**Young's modulus, Debye temperature and volume per atom of crystals that contain aluminium**

Calculations with MEAM in LAMMPS 22 Jul 2025 gave the Young's modulus, Debye temperature and volume per atom of 17 crystals that contain aluminium. The table below shows the results.

| crystal | structure | Young's modulus (GPa) | elastic Debye temperature (K) | volume per atom (Å³) |
|---|---|---|---|---|
| AlN | rock salt | 512 | 1180 | 8.6 |
| AlN | NiAs type | 364 | 986 | 9.0 |
| Al2CoNi | P2/m | 220 | 552 | 11.9 |
| Al2CoNi | Pmma | 212 | 540 | 11.9 |
| Al5CoNi4 | P4/mmm | 201 | 526 | 11.9 |
| AlPt | P2_13 | 200 | 331 | 14.5 |
| AlN | wurtzite | 192 | 712 | 10.4 |
| AlNi | CsCl type | 188 | 507 | 11.9 |
| AlNi | P4/mmm | 188 | 507 | 11.9 |
| Al4Co3Ni | Im-3m | 168 | 474 | 11.7 |
| Al3Co | Cu3Au type | 153 | 521 | 13.8 |
| AlPt | R-3m | 130 | 265 | 14.7 |
| AlPd8 | I4/mmm | 127 | 278 | 14.3 |
| Al6CoNi2 | P-31m | 107 | 417 | 14.2 |
| MgAl7 | P-6m2 | 74 | 426 | 17.4 |
| MgAl | WC type | 60 | 403 | 19.9 |
| Mg5Al3 | Amm2 | 54 | 385 | 20.7 |

The Young's modulus and the volume per atom tend to move in opposite directions. A higher Young's modulus usually goes with a smaller volume per atom. Compare Al2CoNi (P2/m) and AlN (wurtzite). The Young's modulus is 220 GPa for Al2CoNi (P2/m) and 192 GPa for AlN (wurtzite). The volume per atom is 11.9 Å³ for Al2CoNi (P2/m) and 10.4 Å³ for AlN (wurtzite). So Al2CoNi (P2/m) has the higher Young's modulus but the larger volume per atom. The lowest Young's modulus is found for Mg5Al3, with 54 GPa. The highest is found for AlN (rock salt), with 512 GPa. The 3 crystals that contain nitrogen have a mean Young's modulus of 356 GPa. The others have a mean of 149 GPa.